Table of calculated maximum atomic spin moments for crystals that contain manganese

Listed below are the maximum atomic spin moments of 12 crystals that contain manganese, as calculated with revPBE using GPAW 26.7.0. Prior to these calculations, all structures had been relaxed with PBEsol. The mean atomic mass is not a calculated quantity. It follows directly from the chemical formula.

| crystal | mean atomic mass (u) | max. spin moment of an atom (μB) |
|---|---|---|
| MnCoB (Fmmm) | 41.6 | 1.15 |
| MnAl4Co2Ni (Pmmm) | 42.4 | 1.30 |
| NaMnP (P4/nmm) | 36.3 | 1.41 |
| MnCoB2 (Pmn2_1) | 33.9 | 1.64 |
| MnO2 (P4_2/mnm) | 29.0 | 2.48 |
| MnZnAs (P4/nmm) | 65.1 | 2.93 |
| VMnAs2Br2 (Pm) | 69.3 | 2.96 |
| Cs2MnH6 (Fm-3m) | 36.3 | 3.02 |
| MnFeNi3Pd3 (Pmm2) | 75.8 | 3.55 |
| Mg2Mn3AlTe8 (R-3m) | 90.1 | 3.62 |
| TiMnIn2Te4 (I-42m) | 105.4 | 3.96 |
| MnIn2PbTe4 (I-42m) | 125.3 | 4.03 |

The largest maximum atomic spin moment in the table is found for MnIn2PbTe4, at 4.03 μB, and the smallest for MnCoB, at 1.15 μB. In general, a higher mean atomic mass is accompanied by a larger maximum atomic spin moment.

This trend is not followed by MnCoB and MnO2. For MnCoB, the mean atomic mass is 41.6 u and the maximum atomic spin moment is 1.15 μB, while for MnO2 they are 29.0 u and 2.48 μB. Thus the mean atomic mass of MnCoB is higher, but its maximum atomic spin moment is smaller. The tendency is also not followed by MnAl4Co2Ni and Cs2MnH6. A higher mean atomic mass is computed for MnAl4Co2Ni (42.4 u) than for Cs2MnH6 (36.3 u), whereas the maximum atomic spin moment of MnAl4Co2Ni, 1.30 μB, is smaller than that of Cs2MnH6, 3.02 μB. A mean maximum atomic spin moment of 1.36 μB is obtained for the 3 crystals that contain cobalt, compared with 3.11 μB for the rest.